For 14 crystals that contain antimony we calculated the effective hole mass and minimum direct gap with SCAN, using VASP 6.6.1. The results are collected in the table below.

```
crystal       structure  hole mass (mₑ)  minimum direct gap (eV)
LuSbO4         P2_12_12             1.7                      2.3
RbLi2Sb         Heusler             0.3                      1.9
AlSb        zinc blende             0.2                      1.8
CsLi2Sb         Heusler             0.2                      1.5
Na2Be2SbAs        P-6m2             0.3                      1.4
Al2InSb3          I-4m2             0.1                      1.0
Al4SbAs3          P-43m             0.2                      1.0
Al5Sb2P3            R3m             0.3                      1.0
K2Be2SbAs         P-6m2             0.3                      1.0
CsMnSb           P4/nmm             0.6                      0.9
InAlSb2           P-4m2             0.1                      0.7
B5SbAs2P2          Imm2             0.3                      0.6
AlIn2SbP2          Imm2             0.1                      0.6
K3SbTe4           I-43m             0.9                      0.6
```

For the 3 crystals that contain phosphorus, the mean minimum direct gap comes to 0.7 eV. For all others it comes to 1.3 eV. Comparing the effective hole mass column with the minimum direct gap column, we find no clear pattern between the two.